Calculated maximum zone-centre phonon frequency without LO shift, minimum optical phonon frequency, density and volume per atom for crystals of space group I4/mmm that contain ruthenium

This table covers 6 crystals of space group I4/mmm that contain ruthenium. Their maximum zone-centre phonon frequency without LO shift, minimum optical phonon frequency, density and volume per atom come from HSE06 calculations run in the unnamed code.

```
crystal     max. phonon at Γ, no LO shift (cm⁻¹)  min. optical phonon at Γ (cm⁻¹)  density (g/cm³)  volume per atom (Å³)
Al4Co2RhRu                                 441.7                              186             7.34                  12.2
Nb2Ru                                      280.2                              157             9.73                  16.3
Ta2Ru                                      215.9                              154            15.62                  16.4
Al4Co2CuRu                                 400.5                              141             6.69                  12.1
Al4Co2AgRu                                 400.2                              119             7.08                  12.7
RuMo2                                      297.7                              −64            10.87                  14.9
```

The largest volume per atom in the table belongs to Ta2Ru, at 16.4 Å³, and the smallest to Al4Co2CuRu, at 12.1 Å³. As the volume per atom increases, the maximum zone-centre phonon frequency without LO shift mostly decreases. Compare Al4Co2RhRu with Al4Co2CuRu: the volume per atom is 12.2 Å³ against 12.1 Å³, while the maximum zone-centre phonon frequency without LO shift is 441.7 cm⁻¹ against 400.5 cm⁻¹, so Al4Co2RhRu has the higher maximum zone-centre phonon frequency without LO shift despite the larger volume per atom. The 3 crystals that contain aluminium have a mean volume per atom of 12.3 Å³, the others one of 15.9 Å³.

In the phonon frequency table, a negative entry stands for an imaginary frequency, which means the structure is not stable as given.